The table below lists the mean nearest-neighbour distance, formation energy and density of 16 crystals of three elements, as calculated with WC in Quantum ESPRESSO 7.5. No calculation is needed for the mean atomic mass, which is determined by the formula of each crystal.

| crystal | structure | mean nearest-neighbour distance (Å) | formation energy (eV/atom) | density (g/cm³) | mean atomic mass (u) |
|---|---|---|---|---|---|
| Mg2ZnO3 | Immm | 2.11 | -2.31 | 4.717 | 27.00 |
| YAsO4 | I4_1/amd | 1.82 | -2.38 | 4.770 | 37.97 |
| ZrWN | P4/nmm | 2.20 | -0.28 | 11.220 | 96.36 |
| HfSiC2 | P6_3mc | 1.97 | -0.03 | 7.313 | 57.65 |
| Al2CuAg | Heusler | 2.67 | -0.03 | 6.391 | 56.34 |
| Ti2WSi6 | C222 | 2.54 | -0.58 | 6.045 | 49.79 |
| LiTaO3 | Cmcm | 1.90 | -2.57 | 5.586 | 47.18 |
| BaTiO3 | cubic perovskite | 2.16 | -3.21 | 6.130 | 46.64 |
| HgCdSe2 | P3m1 | 2.65 | -0.36 | 6.813 | 117.74 |
| Ti3AlGe | Pm-3m | 2.51 | 0.25 | 4.073 | 48.64 |
| VWN | P4/nmm | 2.10 | -0.46 | 12.567 | 82.93 |
| TiMoC | R3m | 2.09 | -0.47 | 6.907 | 51.94 |
| AlCo2Ag | P-6m2 | 2.50 | 0.13 | 8.212 | 63.18 |
| Hg3TeS2 | P3m1 | 2.58 | -0.13 | 7.766 | 132.25 |
| La3InO | Pm-3m | 2.72 | -1.48 | 7.207 | 109.51 |
| CsK2P | Heusler | 3.49 | -0.20 | 3.082 | 60.52 |

The highest density in the table is found for VWN, at 12.567 g/cm³, and the lowest density for CsK2P, at 3.082 g/cm³. Crystals with a higher density are generally found to have a higher mean atomic mass as well, although the trend is not followed in every case. Exceptions do occur. For BaTiO3, a density of 6.130 g/cm³ is found together with a mean atomic mass of 46.64 u, and for CsK2P, a density of 3.082 g/cm³ together with a mean atomic mass of 60.52 u. Thus BaTiO3 has the higher density, but its mean atomic mass is lower. It may be asked why CsK2P is less dense than BaTiO3 despite its heavier atoms. The answer lies in the volume per atom, which is 32.611 Å³ for CsK2P and 12.633 Å³ for BaTiO3. Density being mass per volume, the larger volume decides the comparison. Averaged over the 3 crystals that contain tungsten, the density comes to 9.944 g/cm³, against 6.074 g/cm³ for the crystals that do not. The crystals HfSiC2 and La3InO have nearly the same density (7.313 g/cm³ and 7.207 g/cm³), yet their values of mean atomic mass differ clearly: 57.65 u against 109.51 u.